## Crystals that contain oxygen: computed volume per atom and band gap

The calculations covered 13 crystals that contain oxygen. They were done in VASP 6.6.1 with r2SCAN. The table records the volume per atom and band gap for each.

```
crystal             volume per atom (Å³)  band gap (eV)
La2SbO2 (I4/mmm)                    23.0            0.0
BaCuO2 (Cmcm)                       16.5            0.0
LaNbPb2O6 (P4/mmm)                  16.2            0.0
LaYSc2O6 (P-3m1)                    14.3            3.7
La2TaNbO8 (C2)                      13.8            4.2
PbO2 (Pa-3)                         13.0            0.0
CrReO6 (P4/mmm)                     12.6            0.0
Ca2AlBiO6 (Fm-3m)                   12.0            1.3
Li4TeSeO8 (Amm2)                    11.4            3.3
TiVW2O8 (Cm)                        11.3            0.0
Sc2CuO4 (I4/mmm)                    10.7            0.0
HfGe3O8 (C2/m)                      10.1            2.7
Zn2SiO4 (Cmmm)                       9.6            2.6
```

Knowing the band gap did not help to predict the volume per atom here. The two were not clearly related. La2SbO2 had the largest volume per atom in the table, 23.0 Å³. Zn2SiO4 had the smallest, 9.6 Å³. The mean volume per atom was 16.8 Å³ for the 4 crystals that contain lanthanum. It was 11.9 Å³ for all other crystals.